## Point defects in crystals that contain germanium: density of states near the Fermi level, change in volume per atom and distance to the site's neighbours

This section reports density of states near the Fermi level, change in volume per atom and distance to the site's neighbours of 13 point defects in crystals that contain germanium, computed with PBEsol in GPAW 26.7.0.

```
crystal    crystal structure                                         defect  DOS within 0.4 eV of the Fermi level (states/eV per atom)  change in volume (%)  mean distance to neighbours (Å)
Ge3Sn                   P3m1                                        16.7% P                                                        0.2                 −1.98                             2.52
WSiGe                   I4mm                                        11.1% V                                                        0.2                 −0.51                             2.63
FeGe                  P6/mmm                                       5.56% Si                                                        0.8                 −0.47                             2.41
Si7Ge3Sn2               P3m1                                        4.76% P                                                        0.2                 −0.28                             2.46
Pd2SiGe               P2_1/m                                         25% Zn                                                        0.2                 −0.13                             2.64
TiWGe2                  Pmm2                                       6.25% Ga                                                        0.5                  0.00                             2.80
Hf2Ge                 I4/mcm                                       6.25% Zr                                                        0.4                  0.19                             3.19
LiTlGe                P6_3mc                                         25% Sn                                                        0.3                  0.47                             3.05
Ge                   diamond                                       3.12% As                                                        0.2                  0.86                             2.52
GeC                rock salt                      B-doped, cell of 32 atoms                                                        0.4                  1.23                             2.22
SnGeSiC                 P3m1  25% B, −3% biaxial strain in the (0001) plane                                                        0.1                  1.29                             1.97
WMoSi3Ge                P4mm                     Sb-doped, cell of 24 atoms                                                        0.2                  2.16                             2.74
Ti2SiGe                 Pmmm                                         25% Sb                                                        0.7                  3.92                             2.87
```

The change in volume per atom and the distance to the site's neighbours show no consistent trend with respect to each other here. Ti2SiGe with 25% Sb has the largest change in volume per atom in this set (3.92 %). The smallest value is that of Ge3Sn with 16.7% P (−1.98 %).